Point defects in crystals that contain hafnium compared by distance to the site's neighbours and change in volume per atom

For 16 point defects in crystals that contain hafnium the table gives distance to the site's neighbours and change in volume per atom, each value calculated at the SevenNet-l3i5 level with SevenNet.

| crystal | crystal structure | defect | mean distance to neighbours (Å) | change in volume (%) |
|---|---|---|---|---|
| Hf6CN3 | Pm | 8.33% Zr | 2.3163 | 0.3 |
| HfN | rock salt | S-doped, cell of 54 atoms | 2.4279 | 1.3 |
| ZrHf6N7 | C2/m | 7.14% Cl | 2.4967 | 3.0 |
| ZrHf3Ti2N6 | Pm | S-doped, cell of 24 atoms | 2.3942 | 3.5 |
| ZrHfTiN3 | P3m1 | Sn-doped, +3% biaxial strain in the (0001) plane, cell of 24 atoms | 2.2614 | 1.6 |
| Zr3Hf5N8 | P2/m | 12.5% C | 2.2787 | 0.9 |
| Hf4Nb2CN5 | P3m1 | 25% Sn | 2.8252 | 7.9 |
| HfTi4N5 | R-3m | C-doped, cell of 40 atoms | 2.1404 | 0.3 |
| Hf2CN | R-3m | O-doped, cell of 28 atoms | 2.3584 | 0.4 |
| Hf3Ta3BC5 | Cm | O-doped, cell of 36 atoms | 2.3703 | 0.7 |
| Hf2S | P6_3/mmc | O-doped, cell of 24 atoms | 2.4960 | -1.4 |
| Hf3Si3N8 | R3 | In-doped, cell of 28 atoms | 2.2086 | 2.5 |
| Zr4HfC2N3 | Cm | P-doped, cell of 30 atoms | 2.4680 | 2.4 |
| HfTiPb2O6 | R3m | 12.5% Ag | 2.6047 | -2.3 |
| HfO2 | P2_1/c | Na-doped, cell of 24 atoms | 2.3839 | 3.1 |
| Ba2ZrHfO6 | P4/mmm | F-doped, cell of 30 atoms | 2.2666 | 0.7 |

In this table the distance to the site's neighbours and the change in volume per atom don't show any clear relation to each other. If you run down the column, Hf4Nb2CN5 with 25% Sn has the largest distance to the site's neighbours at 2.8252 Å, and C-doped HfTi4N5 has the smallest at 2.1404 Å.